Results for point defects in crystals that contain platinum: density of states near the Fermi level and maximum shift of a host atom

For this sheet I ran r2SCAN calculations in the unnamed plane-wave code on 13 point defects in crystals that contain platinum. The table gives the resulting density of states near the Fermi level and maximum shift of a host atom.

\begin{tabular}{lrrrr}
\hline
crystal & crystal structure & defect & DOS within 0.4 eV of the Fermi level (states/eV per atom) & max. shift of a host atom (Å) \\
\hline
Be12Pt & I4/mmm & C interstitial, cell of 53 atoms & 0.16 & 0.531 \\
PdPtGe & Pm & Pt-on-Pd antisite (site 3 of 3), cell of 27 atoms & 0.21 & 0.046 \\
PtSb2 & Pa-3 & Sb interstitial, cell of 49 atoms & 0.23 & 1.946 \\
NiPt3Si4 & Pm & Ni interstitial, cell of 33 atoms & 0.26 & 0.352 \\
Pd5PtSi3 & Amm2 & Pd-on-Si antisite (next to 8 Pd and 1 Pt), cell of 36 atoms & 0.32 & 0.269 \\
SrGa2NiPt & P4/nmm & Ni-on-Ga antisite (4-fold site), cell of 30 atoms & 0.53 & 0.079 \\
PdPtW & Imm2 & Pd-on-W antisite, −1.2\% biaxial strain in the (001) plane, cell of 27 atoms & 0.59 & 0.057 \\
NiPtMo & Imm2 & Mo-on-Ni antisite, cell of 27 atoms & 0.69 & 0.053 \\
La8Pt5Ir & I-4 & Pt-on-La antisite (next to 3 Pt), cell of 28 atoms & 0.72 & 0.818 \\
TiPt & Pmma & Pt-on-Ti antisite, cell of 32 atoms & 0.82 & 0.132 \\
MnPt7 & Fm-3m & Mn vacancy, cell of 31 atoms & 1.04 & 0.029 \\
AuPt7 & Fm-3m & Au vacancy, cell of 31 atoms & 1.20 & 0.086 \\
Pt & fcc & Pt interstitial, cell of 28 atoms & 1.31 & 0.388 \\
\hline
\end{tabular}

The density of states near the Fermi level ranges from 0.16 states/eV per atom for the C interstitial in Be12Pt up to 1.31 states/eV per atom for the Pt interstitial in Pt. No clear tendency links the maximum shift of a host atom to the density of states near the Fermi level among these crystals.